The following table gives calculated values for the longitudinal speed of sound, lattice parameter b, transverse speed of sound and lattice parameter a of 6 crystals of space group P2/m that contain nitrogen. All values come from PET-MAD-S 1.6 calculations performed in UPET.

| crystal | longitudinal speed of sound (km/s) | b (Å) | transverse speed of sound (km/s) | a (Å) |
|---|---|---|---|---|
| Y2ScInN4 | 7.115 | 3.37 | 4.2 | 5.768 |
| Y2ScGaN4 | 7.225 | 3.28 | 4.1 | 5.702 |
| Y2ScAlN4 | 7.905 | 3.26 | 4.6 | 5.656 |
| ZrHf2N2 | 5.251 | 3.23 | 3.0 | 5.597 |
| YSc2Al3N6 | 9.109 | 3.09 | 5.6 | 5.524 |
| Hf3Mo3CN5 | 5.645 | 3.11 | 2.7 | 5.485 |

Among the crystals in the table, Y2ScInN4 has the largest lattice parameter a, at 5.768 Å, while Hf3Mo3CN5 has the smallest, at 5.485 Å. A larger lattice parameter b is usually accompanied by a larger lattice parameter a in this table.

Not every pair follows the trend. Hf3Mo3CN5, whose lattice parameter b is larger than that of YSc2Al3N6 (3.11 Å versus 3.09 Å), has a lattice parameter a of 5.485 Å, which is smaller than the 5.524 Å found for YSc2Al3N6. A steady rise in the lattice parameter a is seen down the group in the series Y2ScAlN4 5.656 Å, Y2ScGaN4 5.702 Å, Y2ScInN4 5.768 Å.